The table lists electron affinity and ionisation energy for 18 single layers. All values were calculated with PBEsol in VASP.

```
crystal,electron affinity (eV),ionisation energy (eV)
BaIF,2.644,6.84
Mo3Te2Se4,3.729,5.12
SiAs,3.879,5.34
GaIn3Te4,4.135,5.43
ScCl3,4.221,8.13
GaIn5Te2Se4,4.309,5.69
BiSb3Te2Se4,4.744,5.55
GaSbS3,4.745,5.93
Pt3SnS8,4.798,6.09
CdSnSb2S6,4.899,5.66
GeSnSb4Se8,4.903,5.16
ScTeCl,4.963,6.97
ThTe3,4.963,5.52
Ge5P6C,5.031,5.65
Bi6Sb2Se11S,5.059,5.74
Hf2TiSe3S3,5.323,5.49
ZrHf4TiS12,5.484,6.20
Zr2TiS6,5.595,6.13
```

In this table, ionisation energy and electron affinity show no clear relation. Split the table into the 6 crystals that contain selenium and the rest. The mean ionisation energy is 5.46 eV in the first group and 6.16 eV in the second.